# Calculated values: elastic constant C13 and elastic constant C33 of crystals that contain tungsten

For 16 crystals that contain tungsten, the elastic constant C13 and elastic constant C33 were computed with PET-OMAD-S using UPET, and the results are given in the table.

| crystal | C13 (GPa) | C33 (GPa) |
|---|---|---|
| CrW3O12 (R-3) | −12 | 121 |
| W4MoN5 (P-6m2) | 281 | 565 |
| PdWGe (P4/nmm) | 128 | 340 |
| HfTiWC (P-6m2) | 96 | 259 |
| ZrCu2WO6 (R-3) | 157 | 236 |
| WMoS6 (P4/mmm) | 37 | 213 |
| SrWS4 (I4_1/a) | 28 | 47 |
| Mg6WSeO12 (R-3) | 92 | 226 |
| TaWMoAs3 (P3m1) | 168 | 376 |
| Ta4W5 (P-3m1) | 186 | 340 |
| AlW4C3 (P6_3/mmc) | 205 | 352 |
| TiWSiC (R3m) | 153 | 338 |
| Ti2WN3 (I4/mmm) | 136 | 625 |
| NbW2CN2 (P3m1) | 211 | 664 |
| W3Ge4 (I4/mmm) | 125 | 348 |
| ZrW2N3 (P-3m1) | 309 | 405 |

Across the table, the elastic constant C33 is usually higher where the elastic constant C13 is higher. The tendency does not hold for ZrCu2WO6 and W3Ge4: ZrCu2WO6 has the higher elastic constant C13 of the two, 157 GPa against 125 GPa, but its elastic constant C33, 236 GPa, is lower than that of W3Ge4, 348 GPa.

The comparison of Ta4W5 with Ti2WN3 also runs against the tendency. With an elastic constant C13 of 186 GPa, compared with 136 GPa for Ti2WN3, Ta4W5 has the higher elastic constant C13 of the two, but its elastic constant C33 is lower: 340 GPa against 625 GPa. Of the crystals listed, ZrW2N3 has the highest elastic constant C13, at 309 GPa, and CrW3O12 has the lowest, at −12 GPa. For the 4 crystals that contain nitrogen, the mean elastic constant C13 comes to 234 GPa, whereas the other crystals average 114 GPa. It remains open, from calculations like these, whether each crystal can be made. Some of them exist only on paper.